The following table contains calculated density of states near the Fermi level, maximum zone-centre phonon frequency without LO shift and minimum optical phonon frequency for 7 crystals that contain platinum. The calculations used PBE+D3(BJ) as implemented in GPAW.

```
crystal          DOS within 0.2 eV of the Fermi level (states/eV per atom)  max. phonon at Γ, no LO shift (cm⁻¹)  min. optical phonon at Γ (cm⁻¹)
PtP2 (P-3m1)                                                         0.347                                324.97                              195
PtAs2 (P-3m1)                                                        0.411                                181.46                              131
PtSb2 (P-3m1)                                                        0.508                                152.14                              112
PtSn2 (P-3m1)                                                        0.454                                162.55                               98
PtPb2 (P-3m1)                                                        0.457                                114.19                               69
PtPb2 (I4/mmm)                                                       0.598                                103.65                               50
ZrPtSe4 (P-3m1)                                                      0.175                                259.01                               34
```

PtPb2 (I4/mmm) has the highest density of states near the Fermi level in the table, 0.598 states/eV per atom. The lowest value, 0.175 states/eV per atom, belongs to ZrPtSe4. A higher maximum zone-centre phonon frequency without LO shift tends to accompany a lower density of states near the Fermi level, though not in every case. PtP2 and ZrPtSe4 are one exception. PtP2 has the higher maximum zone-centre phonon frequency without LO shift of the two, 324.97 cm⁻¹ compared with 259.01 cm⁻¹, while its density of states near the Fermi level, 0.347 states/eV per atom, is higher than that of ZrPtSe4, 0.175 states/eV per atom.